The table lists the mean nearest-neighbour distance and effective hole mass of 9 crystals of space group P4mm, calculated with rev-vdW-DF2 in Quantum ESPRESSO.

\begin{tabular}{lrr}
\hline
crystal & mean nearest-neighbour distance (Å) & hole mass (mₑ) \\
\hline
MgSnS2 & 2.553 & 0.732 \\
CdPbO2 & 2.290 & 1.064 \\
PbZrO3 & 2.147 & 0.590 \\
GeSnO2 & 2.127 & 1.145 \\
ZnSnO2 & 2.072 & 0.910 \\
MgSnO2 & 2.060 & 1.004 \\
PbTiO3 & 2.004 & 0.492 \\
MgGeO2 & 2.002 & 1.702 \\
LiSbO2 & 2.000 & 0.988 \\
\hline
\end{tabular}

The calculations placed MgSnS2 at the top of the range in mean nearest-neighbour distance, with 2.553 Å, and LiSbO2 at the bottom, with 2.000 Å. Within this set of crystals, the effective hole mass showed no clear dependence on the mean nearest-neighbour distance. A close match in mean nearest-neighbour distance between PbZrO3 (2.147 Å) and GeSnO2 (2.127 Å) was not reflected in the effective hole mass, which was 0.590 mₑ and 1.145 mₑ, respectively.